The mean nearest-neighbour distance and surface energy of 11 films that contain chromium are given below. Each value is a calculated result. The calculations used MACE-MPA-0 in MACE 0.3.16.

<table>
<tr><th>crystal</th><th>crystal structure</th><th>film</th><th>mean nearest-neighbour distance (Å)</th><th>surface energy (J/m²)</th></tr>
<tr><td>TaCrC2(10-10)</td><td>R-3m</td><td>5.3 Å</td><td>1.9510</td><td>2.6</td></tr>
<tr><td>Sr3CrN3(0001)</td><td>P6_3/m</td><td>10.5 Å</td><td>2.1051</td><td>0.5</td></tr>
<tr><td>Cr2AlCo(110)</td><td>F-43m</td><td>4.0 Å</td><td>2.3692</td><td>2.0</td></tr>
<tr><td>Cr2SbAs(11-20)</td><td>P-6m2</td><td>7.6 Å</td><td>2.5532</td><td>1.0</td></tr>
<tr><td>CrFeSi2(001)</td><td>P2_1</td><td>4.5 Å</td><td>2.2971</td><td>1.9</td></tr>
<tr><td>NbCrC2(11-20)</td><td>P-6m2</td><td>8.7 Å</td><td>2.0112</td><td>2.1</td></tr>
<tr><td>Cr3Si(110)</td><td>Fm-3m</td><td>8.0 Å</td><td>2.4179</td><td>2.5</td></tr>
<tr><td>VCrPt4(100)</td><td>C2/m</td><td>8.4 Å</td><td>2.6892</td><td>2.0</td></tr>
<tr><td>CrRe2(0001)</td><td>P-3m1</td><td>13.1 Å</td><td>2.6049</td><td>2.3</td></tr>
<tr><td>CrCo(110)</td><td>P4/mmm</td><td>6.9 Å</td><td>2.3997</td><td>2.8</td></tr>
<tr><td>ScCrC2(11-20)</td><td>P6_3/mmc</td><td>8.1 Å</td><td>1.8291</td><td>2.4</td></tr>
</table>

The highest surface energy belongs to CrCo(110), with 2.8 J/m². The lowest belongs to Sr3CrN3(0001), with 0.5 J/m². No clear link between the mean nearest-neighbour distance and the surface energy appears in this table.